# Density, mean nearest-neighbour distance and effective electron mass of crystals that contain hafnium

The table below collects the density, mean nearest-neighbour distance and effective electron mass for 10 crystals that contain hafnium, computed with r2SCAN+SOC in the unnamed plane-wave code. Keep in mind that the mean atomic mass is not an output of the calculations, because the formula fixes it.

| crystal | density (g/cm³) | mean atomic mass (u) | mean nearest-neighbour distance (Å) | electron mass (mₑ) |
|---|---|---|---|---|
| HfO2 (P4_2/nmc) | 10.5 | 70.2 | 2.0575 | 0.954 |
| HfPbO3 (cubic perovskite) | 10.2 | 86.7 | 2.2363 | 0.311 |
| Hf3SnO8 (I-42m) | 9.7 | 65.2 | 2.0281 | 0.697 |
| ZrHf3O8 (I-42m) | 9.4 | 62.9 | 2.0582 | 0.920 |
| Hf3TiO8 (I-42m) | 9.0 | 59.3 | 1.9717 | 3.017 |
| KHf2BiO6 (Fm-3m) | 8.4 | 70.1 | 2.2245 | 0.346 |
| Zr3HfO8 (P4/mmm) | 7.3 | 48.3 | 2.1985 | 0.912 |
| BaSrHfSnO6 (Pmmm) | 7.3 | 61.8 | 2.2242 | 0.366 |
| CaHfO3 (cubic perovskite) | 6.5 | 53.3 | 2.2091 | 0.516 |
| HfZnCu2Se4 (I-4) | 6.2 | 85.9 | 2.4441 | 0.548 |

As a rough rule in this table, a larger mean nearest-neighbour distance goes along with a smaller effective electron mass, with some exceptions. Take ZrHf3O8 and Hf3SnO8, though. The mean nearest-neighbour distance of ZrHf3O8 is larger, 2.0582 Å to 2.0281 Å, but its effective electron mass, at 0.920 mₑ, is larger than the 0.697 mₑ of Hf3SnO8. Nothing in the table has an effective electron mass above that of Hf3TiO8, 3.017 mₑ, or below that of HfPbO3, 0.311 mₑ.